# Crystals of space group P3m1 and their mean nearest-neighbour distance, minimum optical phonon frequency and maximum zone-centre phonon frequency without LO shift

Below are 11 crystals of space group P3m1. We calculated their mean nearest-neighbour distance, minimum optical phonon frequency and maximum zone-centre phonon frequency without LO shift with PET-OMat-S, using UPET.

```
crystal,mean nearest-neighbour distance (Å),min. optical phonon at Γ (cm⁻¹),"max. phonon at Γ, no LO shift (cm⁻¹)"
CaAl2InAs,2.7559,56.43,242
Al3BiSbAs,2.6108,38.73,342
AlGa3Sb2As2,2.5502,37.14,343
Al6CoNi3,2.4317,109.03,376
TaVMoP3,2.4470,138.29,422
Si3Ge5,2.4240,53.66,461
HfVRuN3,2.1199,-64.99,545
MgCdNF,2.0730,70.40,549
CrWMo2N4,2.1182,84.96,578
TaMoN2,1.9735,81.36,661
MnMoH,1.9259,152.51,924
```

Of all crystals in the table, CaAl2InAs has the largest mean nearest-neighbour distance (2.7559 Å). MnMoH has the smallest mean nearest-neighbour distance (1.9259 Å). Crystals with a higher maximum zone-centre phonon frequency without LO shift tend to have a smaller mean nearest-neighbour distance. Compare TaVMoP3 (maximum zone-centre phonon frequency without LO shift 422 cm⁻¹, mean nearest-neighbour distance 2.4470 Å) with Al6CoNi3 (maximum zone-centre phonon frequency without LO shift 376 cm⁻¹, mean nearest-neighbour distance 2.4317 Å). TaVMoP3 has the higher maximum zone-centre phonon frequency without LO shift, yet the larger mean nearest-neighbour distance. Look at the sign of each phonon frequency. The program prints an imaginary frequency as a negative value. Such a value shows that the structure is not stable in this form. These calculations do not show whether all of these crystals can be made. Some exist only on paper.